## Computed density of states near the Fermi level, work function and mean nearest-neighbour distance for single layers that contain selenium

The density of states near the Fermi level, work function and mean nearest-neighbour distance shown here for 12 single layers that contain selenium come from PBE calculations run in CP2K.

```
crystal     DOS within 0.2 eV of the Fermi level (states/eV per atom)  work function (eV)  mean nearest-neighbour distance (Å)
Hf3NbSe8                                                         0.38                5.23                               2.6591
TaNbSe2S2                                                        0.70                5.74                               2.5112
TiMoTe2Se2                                                       0.57                4.63                               2.6303
NbNiSe4                                                          0.40                5.07                               2.5291
HfTiTe2Se2                                                       0.25                5.00                               2.6761
Ta2SiSe2                                                         0.35                4.83                               2.5688
Ta2PdSe2S4                                                       0.13                5.51                               2.4505
WTeSe                                                            0.25                4.56                               2.6348
TiWSe4                                                           0.53                5.54                               2.5570
Ti3Se5S                                                          0.24                5.40                               2.4994
GaSbTe2Se                                                        0.37                5.05                               2.8582
ZrTaSe4                                                          0.37                4.91                               2.6313
```

- The density of states near the Fermi level ranges from 0.13 states/eV per atom for Ta2PdSe2S4 up to 0.70 states/eV per atom for TaNbSe2S2.
- There is no clear connection between the density of states near the Fermi level and the work function for these crystals.
- On average, the density of states near the Fermi level is 0.49 states/eV per atom for the 3 crystals that contain niobium and 0.34 states/eV per atom for the rest.